This table covers 8 crystals of four elements. Their volume per atom, bulk modulus, formation energy and Young's modulus were calculated in MACE at the MACE-MPA-0 level.

| crystal | structure | volume per atom (Å³) | bulk modulus (GPa) | formation energy (eV/atom) | Young's modulus (GPa) |
|---|---|---|---|---|---|
| La2YGaO6 | R-3 | 13.908 | 122.6 | -3.1753 | 115.4 |
| Ta2W2Si7Ge | Pm | 14.133 | 232.1 | -0.3341 | 376.5 |
| PrTiSO2 | P4/mmm | 15.106 | 143.1 | -2.5534 | 125.3 |
| PdPtSiGe | Cm | 15.789 | 145.8 | -0.5503 | 139.3 |
| GaIn5As2N4 | Cm | 18.775 | 91.3 | 0.0000 | 86.0 |
| Li4GaIn2Sb | R-3m | 19.297 | 29.9 | -0.3160 | 31.8 |
| AlGa3In2Sb6 | P31m | 31.783 | 46.8 | -0.1479 | 59.2 |
| AlGa2In3Sb6 | P31m | 32.908 | 44.5 | -0.1327 | 55.3 |

Of all entries, GaIn5As2N4 has the highest formation energy, at 0.0000 eV/atom, and La2YGaO6 the lowest, at -3.1753 eV/atom. Broadly, a larger volume per atom goes with a higher formation energy in this set. Compare AlGa3In2Sb6 and GaIn5As2N4: AlGa3In2Sb6 has the larger volume per atom, 31.783 Å³ against 18.775 Å³, yet its formation energy of -0.1479 eV/atom is lower than the 0.0000 eV/atom found for GaIn5As2N4. Compare La2YGaO6 and Ta2W2Si7Ge. Their volumes per atom are close, 13.908 Å³ and 14.133 Å³, yet their formation energies are -3.1753 eV/atom and -0.3341 eV/atom. Taken as a group, the 4 crystals that contain indium have a mean formation energy of -0.1492 eV/atom, while the others have one of -1.6533 eV/atom.

These results say nothing about whether each crystal can be made, and some are known only on paper.